I calculated the volume per atom, effective electron mass and minimum direct gap for 8 crystals that contain caesium with AM05, using Quantum ESPRESSO, and list the results below. Unlike the other columns, the mean atomic mass is fixed by the formula.

| crystal | volume per atom (Å³) | mean atomic mass (u) | electron mass (mₑ) | minimum direct gap (eV) |
|---|---|---|---|---|
| CsRbF2 (P4/mmm) | 22.2 | 64.1 | 0.4 | 5.9 |
| Cs2TaNbO6 (P4/mmm) | 13.8 | 63.6 | 0.4 | 1.3 |
| CsRbCl2 (P4/mmm) | 33.7 | 72.3 | 0.4 | 4.9 |
| CsRbBr2 (P4/mmm) | 38.6 | 94.5 | 0.3 | 4.1 |
| Cs2TlBiCl6 (Fm-3m) | 37.7 | 89.2 | 0.3 | 2.1 |
| CsGeCl3 (cubic perovskite) | 29.1 | 62.4 | 0.2 | 0.8 |
| CsGeBr3 (cubic perovskite) | 33.6 | 89.1 | 0.1 | 0.5 |
| CsGeI3 (cubic perovskite) | 41.0 | 117.2 | 0.1 | 0.4 |

At the top end of volume per atom is CsGeI3 with 41.0 Å³. At the bottom end is Cs2TaNbO6 with 13.8 Å³. Where the volume per atom is larger, the mean atomic mass tends to be higher too. CsRbCl2 and CsGeBr3 go against this: CsRbCl2 has the larger volume per atom of the two (33.7 Å³ against 33.6 Å³), yet its mean atomic mass is lower (72.3 u against 89.1 u).